Crystals of space group P6_3/mcm: formation energy and mean nearest-neighbour distance

For 12 crystals of space group P6_3/mcm, the formation energy and mean nearest-neighbour distance were calculated at the SevenNet-0 level using SevenNet. The results are collected in the following table. Note on the columns: the mean atomic mass is obtained from the formula, not from the calculations.

```
crystal,formation energy (eV/atom),mean atomic mass (u),mean nearest-neighbour distance (Å)
La5Bi3,-0.8230,165,3.31
La5Sn3,-0.7188,131,3.30
La5Sb3,-0.9824,132,3.26
Ba3P,-0.6315,111,3.18
Y5Sn3,-0.7764,100,3.12
Y5Ge3,-0.8483,83,2.97
Y5Si3,-0.7364,66,2.95
Ba3N,-0.3930,106,2.76
Ta5As6,-0.4242,123,2.61
Ta5P6,-0.8155,99,2.48
Ta5C6,-0.2833,89,2.20
Ta5N6,-1.1781,90,2.16
```

Within this set, the formation energy does not follow the mean nearest-neighbour distance in any clear way. In the series Ta5N6 -1.1781 eV/atom, Ta5P6 -0.8155 eV/atom, Ta5As6 -0.4242 eV/atom, one element moves down a group of the periodic table, and the formation energy rises at each step. The mean nearest-neighbour distance hardly separates Ta5C6 (2.20 Å) from Ta5N6 (2.16 Å). The formation energy does: -0.2833 eV/atom against -1.1781 eV/atom. Of all entries, Ta5C6 has the highest formation energy (-0.2833 eV/atom) and Ta5N6 the lowest (-1.1781 eV/atom).